### Table: density, volume per atom, shear modulus and formation energy of crystals that contain arsenic

We calculated density, volume per atom, shear modulus and formation energy for 11 crystals that contain arsenic. The method was MACE-MPA-0 and the program was MACE. The results are collected in the table below.

\begin{tabular}{lrrrr}
\hline
crystal & density (g/cm³) & volume per atom (Å³) & shear modulus (GPa) & formation energy (eV/atom) \\
\hline
Ni6AsP2 (P-6) & 7.810 & 11.553 & 42.0 & -0.42 \\
Li4Mn4As3P (Amm2) & 4.756 & 14.641 & 46.7 & -0.54 \\
TaMoAs4 (P2/m) & 9.036 & 17.660 & 85.8 & -0.36 \\
AlGa2InAs2N2 (Pc) & 5.376 & 17.725 & 33.3 & -0.30 \\
Ga4As3P (P-43m) & 4.848 & 22.890 & 38.4 & -0.37 \\
AlInAsP (Pmm2) & 4.153 & 24.759 & 31.2 & -0.38 \\
RbLaMg4As4 (P2/m) & 3.947 & 26.134 & 29.1 & -0.80 \\
Al3InSbAs3 (Cm) & 4.303 & 26.161 & 27.9 & -0.33 \\
EuCd2SbAs (P-3m1) & 6.841 & 27.842 & 16.7 & -0.56 \\
AlGa2In2Sb3As2 (Cm) & 5.102 & 29.654 & 22.8 & -0.20 \\
Ca4BiAs (I4mm) & 3.998 & 30.749 & 24.1 & -0.82 \\
\hline
\end{tabular}

TaMoAs4 has the highest shear modulus in the table, 85.8 GPa. At the other end, EuCd2SbAs has the lowest shear modulus, 16.7 GPa. For most crystals here, the volume per atom and the shear modulus change in opposite directions. A larger volume per atom usually comes with a lower shear modulus.

TaMoAs4 and Ni6AsP2 go against this tendency. TaMoAs4 has the larger volume per atom of the two (17.660 Å³ and 11.553 Å³), but its shear modulus of 85.8 GPa is higher than that of Ni6AsP2, which is 42.0 GPa. For the shear modulus, a mean of 22.5 GPa holds for the 3 crystals that contain antimony, and a mean of 41.3 GPa for the others. Although TaMoAs4 and AlGa2InAs2N2 agree closely in volume per atom (17.660 Å³ against 17.725 Å³), they differ clearly in shear modulus. The values are 85.8 GPa and 33.3 GPa. It is worth remembering that some of these crystals exist only on paper. Calculations of this kind cannot show whether all of them can be made.